Table of maximum atomic spin moment and gap between filled and empty levels for point defects in crystals that contain oxygen

We consider 9 point defects in crystals that contain oxygen. Their maximum atomic spin moment and gap between filled and empty levels were computed in VASP at the r2SCAN+rVV10 level and are listed below. The structures used here come from an earlier relaxation with PBE.

```
crystal    crystal structure                                                                         defect  max. spin moment of an atom (μB)  gap between filled and empty levels (eV)
BiFeO3                   R3c                                                     La-doped, cell of 30 atoms                             4.034                                      1.52
InNi2SbO6                 R3                                                                         25% Zn                             1.679                                      0.92
TaNbO5                  C2/m                                                   Ta vacancy, cell of 27 atoms                             0.714                                      0.11
Li8HfO6                  R-3                                                                        16.7% N                             0.546                                      1.22
Ta2O5                   Cmmm                                                                          20% N                             0.514                                      0.00
MgSn2PbO6                 R3                                                      N-doped, cell of 30 atoms                             0.302                                      0.50
ZrHfTi2O8               Imm2                                                     Nb-doped, cell of 36 atoms                             0.261                                      0.00
NaAlO2                  R-3m  Na-on-Al antisite, +1.2% biaxial strain in the (0001) plane, cell of 28 atoms                             0.215                                      0.00
HfO2                P4_2/nmc            Y-doped, +0.75% biaxial strain in the (001) plane, cell of 24 atoms                             0.078                                      0.00
```

The gap between filled and empty levels and the maximum atomic spin moment tend to rise together. Where the gap between filled and empty levels is larger, the maximum atomic spin moment is mostly larger too. Li8HfO6 with 16.7% N is an exception. Its gap between filled and empty levels is larger than that of InNi2SbO6 with 25% Zn (1.22 eV against 0.92 eV). Yet its maximum atomic spin moment, 0.546 μB, is smaller than that of InNi2SbO6 with 25% Zn, 1.679 μB.